**Computed work function, net spin moment per atom and density of states near the Fermi level for a set of films with (100) faces**

The work function, net spin moment per atom and density of states near the Fermi level given below for 14 films with (100) faces were obtained from PBEsol calculations performed with the unnamed code.

```json
[
  {"crystal": "ThCo2Sn2(100)", "crystal structure": "P4/nmm", "film": "8.8 Å", "work function (eV)": 4.2, "net moment per atom (μB)": 0.0, "DOS within 0.2 eV of the Fermi level (states/eV per atom)": 0.86},
  {"crystal": "AlCoCu3(100)", "crystal structure": "–", "film": "7 Å, Al at the surface", "work function (eV)": 4.5, "net moment per atom (μB)": 0.2, "DOS within 0.2 eV of the Fermi level (states/eV per atom)": 0.57},
  {"crystal": "Ba2CoAg2Se2O2(100)", "crystal structure": "I4/mmm", "film": "6.0 Å", "work function (eV)": 3.6, "net moment per atom (μB)": 0.3, "DOS within 0.2 eV of the Fermi level (states/eV per atom)": 0.34},
  {"crystal": "CrNi3(100)", "crystal structure": "I4/mmm", "film": "5.2 Å", "work function (eV)": 4.8, "net moment per atom (μB)": 0.5, "DOS within 0.2 eV of the Fermi level (states/eV per atom)": 1.51},
  {"crystal": "VO2(100)", "crystal structure": "–", "film": "11 Å, O at the surface", "work function (eV)": 5.7, "net moment per atom (μB)": 0.3, "DOS within 0.2 eV of the Fermi level (states/eV per atom)": 0.47},
  {"crystal": "Co6Ru(100)", "crystal structure": "C2/m", "film": "3.9 Å", "work function (eV)": 4.6, "net moment per atom (μB)": 1.6, "DOS within 0.2 eV of the Fermi level (states/eV per atom)": 1.67},
  {"crystal": "Co3B(100)", "crystal structure": "Pnma", "film": "7.6 Å", "work function (eV)": 4.8, "net moment per atom (μB)": 0.9, "DOS within 0.2 eV of the Fermi level (states/eV per atom)": 1.00},
  {"crystal": "ThCo2As2(100)", "crystal structure": "–", "film": "8 Å, Co at the surface", "work function (eV)": 4.1, "net moment per atom (μB)": 0.1, "DOS within 0.2 eV of the Fermi level (states/eV per atom)": 0.73},
  {"crystal": "ZrCoH3(100)", "crystal structure": "Cmcm", "film": "3.5 Å", "work function (eV)": 3.7, "net moment per atom (μB)": 0.2, "DOS within 0.2 eV of the Fermi level (states/eV per atom)": 0.42},
  {"crystal": "CoCu4(100)", "crystal structure": "C2/m", "film": "3.6 Å", "work function (eV)": 4.9, "net moment per atom (μB)": 0.4, "DOS within 0.2 eV of the Fermi level (states/eV per atom)": 0.85},
  {"crystal": "LaMnAs(100)", "crystal structure": "P4/nmm", "film": "6.0 Å", "work function (eV)": 2.7, "net moment per atom (μB)": 0.4, "DOS within 0.2 eV of the Fermi level (states/eV per atom)": 0.89},
  {"crystal": "CoRh(100)", "crystal structure": "C2/m", "film": "4.2 Å", "work function (eV)": 5.2, "net moment per atom (μB)": 1.3, "DOS within 0.2 eV of the Fermi level (states/eV per atom)": 1.14},
  {"crystal": "YMnSi(100)", "crystal structure": "P4/nmm", "film": "7.8 Å", "work function (eV)": 3.5, "net moment per atom (μB)": 0.6, "DOS within 0.2 eV of the Fermi level (states/eV per atom)": 0.96},
  {"crystal": "MgMnGe(100)", "crystal structure": "P4/nmm", "film": "9.6 Å", "work function (eV)": 4.3, "net moment per atom (μB)": 0.7, "DOS within 0.2 eV of the Fermi level (states/eV per atom)": 0.70}
]
```

In most cases, a crystal whose density of states near the Fermi level is higher also has a net spin moment per atom that is larger. ThCo2Sn2(100) and Ba2CoAg2Se2O2(100) depart from this trend: ThCo2Sn2(100) has the higher density of states near the Fermi level (0.86 states/eV per atom against 0.34 states/eV per atom), yet its net spin moment per atom is smaller (0.0 μB against 0.3 μB).

A comparison of LaMnAs(100) with MgMnGe(100) gives a further counter-example. Despite its higher density of states near the Fermi level (0.89 states/eV per atom, against 0.70 states/eV per atom for MgMnGe(100)), LaMnAs(100) shows a net spin moment per atom of 0.4 μB, which is smaller than the value of 0.7 μB obtained for MgMnGe(100). Co6Ru(100) shows the largest net spin moment per atom of all entries, 1.6 μB. At the other end of the range lies ThCo2Sn2(100), with 0.0 μB.